The table lists the electron affinity and minimum direct gap of 9 films that contain chlorine, calculated with optB88-vdW in CP2K. The crystal structures had been relaxed with PBEsol before these calculations.

| crystal | crystal structure | film | electron affinity (eV) | minimum direct gap (eV) |
|---|---|---|---|---|
| CsCl(001) | – | 14 Å, Cs at the surface | 1.279 | 4.6 |
| CsRbCl2(001) | – | 14 Å, Rb at the surface | 1.623 | 4.6 |
| Ba2Cl3F(001) | – | 9 Å, F at the surface | 1.642 | 4.7 |
| BaCl2(001) | – | 9 Å, Cl at the surface | 1.939 | 5.2 |
| Ba2BrCl3(001) | – | 9 Å, Br at the surface | 2.091 | 5.0 |
| Ba2ICl3(001) | – | 9 Å, I at the surface | 2.363 | 4.3 |
| Cs2HfCl6(111) | Fm-3m | 11.9 Å | 2.716 | 4.3 |
| CsTlCl2(001) | – | 14 Å, Tl at the surface | 2.894 | 3.4 |
| CsAgCl2(001) | – | 14 Å, Ag at the surface | 5.143 | 2.3 |

The electron affinity of CsAgCl2(001), 5.143 eV, is the largest value in the table, and that of CsCl(001), 1.279 eV, is the smallest. As a tendency, the minimum direct gap decreases as the electron affinity increases, so crystals with a larger electron affinity mostly show a smaller minimum direct gap. The tendency does not hold for BaCl2(001) and CsCl(001). Although the electron affinity of BaCl2(001) is larger (1.939 eV against 1.279 eV), its minimum direct gap is larger (5.2 eV against 4.6 eV).